A comparison of minimum direct gaps across crystals of space group P4/mmm

This table summarises the minimum direct gaps of 8 crystals of space group P4/mmm. The values are not measured but were calculated with evGW0@r2SCAN in VASP 6.6.1. The geometries were not optimised in this step, having previously been relaxed with HSE06. Of the quantities listed, only the mean atomic mass is independent of the calculations, since it is fixed by the formula.

| crystal | minimum direct gap (eV) | mean atomic mass (u) |
|---|---|---|
| ZrSnPb2O6 | 3.11 | 72.0 |
| CaSn2PbO6 | 3.68 | 58.1 |
| BaCaSn2O6 | 3.60 | 51.1 |
| Sr2ZrSnO6 | 5.33 | 48.1 |
| SrSc2HfO6 | 2.94 | 45.2 |
| ZrGe2SnO6 | 2.16 | 45.1 |
| SrSc2ZrO6 | 2.49 | 36.5 |
| Mg3BN3 | 2.20 | 18.0 |

Crystals with a higher mean atomic mass tend, on the whole, to have a larger minimum direct gap as well. ZrSnPb2O6 departs from this trend. Its mean atomic mass is higher than that of Sr2ZrSnO6 (72.0 u against 48.1 u), yet its minimum direct gap is smaller (3.11 eV against 5.33 eV). The mean minimum direct gap is 3.58 eV among the 5 crystals that contain tin and 2.54 eV among those that do not. At the extremes of the table are Sr2ZrSnO6, whose minimum direct gap of 5.33 eV is the largest minimum direct gap listed, and ZrGe2SnO6, whose minimum direct gap of 2.16 eV is the smallest minimum direct gap.